Computed density of states near the Fermi level and Fermi velocity across crystals that contain copper

For 9 crystals that contain copper I computed the density of states near the Fermi level and Fermi velocity with AM05 in Quantum ESPRESSO 7.5, and the results are collected in the table below. The crystal structures were relaxed beforehand with r2SCAN. The mean atomic mass given in the table is derived from the formula alone.

```
crystal  structure  DOS within 0.2 eV of the Fermi level (states/eV per atom)  mean atomic mass (u)  mean Fermi velocity (×10⁵ m/s)
MgZn2Cu     P4/mmm                                                       0.23                    55                            11.7
Zn2CuAg     P4/mmm                                                       0.25                    76                            12.0
Al2Cu       I4/mmm                                                       0.35                    39                            11.4
CuPd2Sn    Heusler                                                       0.40                    99                             8.9
CuPd2Ge    Heusler                                                       0.47                    87                             7.1
Ni2CuSn      F-43m                                                       0.56                    75                             6.1
AlCoCuW       P4mm                                                       0.56                    83                             3.6
InNi2Cu      F-43m                                                       0.60                    74                             5.6
ZrCu     CsCl type                                                       1.40                    77                             3.0
```

ZrCu has the highest density of states near the Fermi level in the table at 1.40 states/eV per atom, while MgZn2Cu has the lowest at 0.23 states/eV per atom. There is a general tendency for the density of states near the Fermi level to be lower where the Fermi velocity is higher, with some exceptions. One pair that goes against the trend is Zn2CuAg and MgZn2Cu. The Fermi velocity is 12.0 ×10⁵ m/s for Zn2CuAg and 11.7 ×10⁵ m/s for MgZn2Cu, while the density of states near the Fermi level is 0.25 states/eV per atom and 0.23 states/eV per atom, so the density of states near the Fermi level of Zn2CuAg is higher despite its higher Fermi velocity.